## The distance to the site's neighbours and change in volume per atom of lead-doped crystals

Below you will find 15 lead-doped crystals. Their distance to the site's neighbours and change in volume per atom were calculated with SevenNet-0, and SevenNet was the program used.

```
crystal      crystal structure                                                                defect  mean distance to neighbours (Å)  change in volume (%)
SrCaSb                  I4/mmm                                            Pb-doped, cell of 30 atoms                            3.448                 0.624
Ge3Sn3TeSe5               P3m1                                            Pb-doped, cell of 36 atoms                            3.191                 0.427
KAlTeSe                   Fmmm                                            Pb-doped, cell of 32 atoms                            2.962                 2.802
Al2Cu3Pt5                 C2/m                                            Pb-doped, cell of 30 atoms                            2.913                 2.918
Zr2Fe2AsI                  R3m                                            Pb-doped, cell of 24 atoms                            2.884                 2.610
ZnSe                  wurtzite                                            Pb-doped, cell of 36 atoms                            2.830                 3.014
CrCuS2                     R3m                                            Pb-doped, cell of 28 atoms                            2.803                 4.769
GaNi                 CsCl type                                            Pb-doped, cell of 32 atoms                            2.702                 3.378
Al2AsP                     R3m  Pb-doped, −1.2% biaxial strain in the (0001) plane, cell of 28 atoms                            2.689                 1.842
AlP                   wurtzite                                            Pb-doped, cell of 36 atoms                            2.673                 2.454
Cu3Ag3N2                 P-4m2                                            Pb-doped, cell of 32 atoms                            2.605                 2.347
YSc2N3                    Pmmm                                            Pb-doped, cell of 24 atoms                            2.410                 0.271
LiH                  rock salt                                            Pb-doped, cell of 54 atoms                            2.257                 4.872
Al2Ga3In3N8                 Cm                                            Pb-doped, cell of 32 atoms                            2.237                 3.501
Al2Ga3N5                 I-4m2                                            Pb-doped, cell of 50 atoms                            2.200                 2.010
```

The largest change in volume per atom belongs to Pb-doped LiH, at 4.872 %. At the other end sits Pb-doped YSc2N3, whose change in volume per atom of 0.271 % is the smallest in the table. Next, look at distance to the site's neighbours against change in volume per atom. Here the values do not follow any clear pattern.